For 8 point defects in crystals that contain lithium, the defect formation energy and maximum shift of a host atom given below were obtained from PBEsol calculations carried out in Quantum ESPRESSO 7.5.

\begin{tabular}{lrrrr}
\hline
crystal & crystal structure & defect & defect formation energy (eV) & max. shift of a host atom (Å) \\
\hline
LiHf2InRh4 & R-3m & Hf-on-Li antisite, cell of 32 atoms & -0.56 & 0.1 \\
LiSbSe2 & R-3m & Sb vacancy, cell of 27 atoms & 1.84 & 0.1 \\
LiMgBi & half-Heusler & Bi vacancy, cell of 23 atoms & 2.78 & 0.2 \\
Li3ClO & Pm-3m & O vacancy, cell of 39 atoms & 6.78 & 0.1 \\
Li7NbO6 & R3 & Li vacancy (site 2 of 3), cell of 27 atoms & 3.83 & 0.4 \\
Li2O & R-3m & O vacancy, +1.6\% biaxial strain in the (111) plane, cell of 23 atoms & 6.68 & 0.1 \\
CaLi4MgSi2 & R3m & Li vacancy (next to 4 Li, 3 Mg and 3 Si), cell of 31 atoms & 0.48 & 1.0 \\
LiPd7 & Fm-3m & Li vacancy, cell of 31 atoms & 1.17 & 0.0 \\
\hline
\end{tabular}

Maximum shift of a host atom and defect formation energy do not appear to be related in any clear way here. The 3 crystals that contain oxygen have a mean defect formation energy of 5.76 eV, compared with 1.14 eV for the others. Among these crystals, the O vacancy in Li3ClO has the highest defect formation energy (6.78 eV) and the Hf-on-Li antisite in LiHf2InRh4 the lowest defect formation energy (-0.56 eV). Defect energies are for neutral defects, with atoms exchanged with the pure elements.